Calculated change in volume per atom and distance to the site's neighbours for point defects in crystals that contain germanium

For 13 point defects in crystals that contain germanium, the change in volume per atom and distance to the site's neighbours were calculated at the SevenNet-l3i5 level in SevenNet 0.13.0. The results are tabulated below.

| crystal | crystal structure | defect | change in volume (%) | mean distance to neighbours (Å) |
|---|---|---|---|---|
| ZrHfGe2O8 | I-4 | Si-doped, cell of 24 atoms | −1.625 | 1.683 |
| Si3Ge3N8 | P-6 | 6.25% C | 1.629 | 1.804 |
| MgCoGeO4 | Imma | Sn-doped, cell of 28 atoms | 2.652 | 2.089 |
| SiGeSn2O8 | Imm2 | 25% Bi | 3.297 | 2.173 |
| SiGe3 | C2/m | P-doped, +1% biaxial strain in the (11-20) plane, cell of 32 atoms | 0.044 | 2.452 |
| Si7Ge5 | P3m1 | Ga-doped, cell of 36 atoms | 0.701 | 2.459 |
| Si5Ge4Sn3 | P3m1 | 11.1% Ga | −1.343 | 2.485 |
| LaCrGe3 | P6_3/mmc | 25% Mn | 0.663 | 2.584 |
| Si7Ge3 | Imm2 | Sb-doped, cell of 30 atoms | 1.393 | 2.586 |
| Ge5Sn | I-4m2 | Sb-doped, cell of 30 atoms | 0.321 | 2.674 |
| Ta2W3Si8Ge2 | Fmm2 | 16.7% Ga | −0.125 | 2.688 |
| WSiGe | I4mm | 11.1% In | 2.529 | 2.752 |
| Ge7Sn3 | Cm | 11.1% Sb | 0.302 | 2.783 |

The distance to the site's neighbours ranged from 1.683 Å for Si-doped ZrHfGe2O8 to 2.783 Å for Ge7Sn3 with 11.1% Sb. Sorting the entries by distance to the site's neighbours did not bring any order into the change in volume per atom. A pair with almost equal distance to the site's neighbours but distinct change in volume per atom was WSiGe with 11.1% In and Ge7Sn3 with 11.1% Sb: 2.752 Å and 2.783 Å, against 2.529 % and 0.302 %. The 3 crystals that contain oxygen had a mean distance to the site's neighbours of 1.982 Å, the others one of 2.527 Å.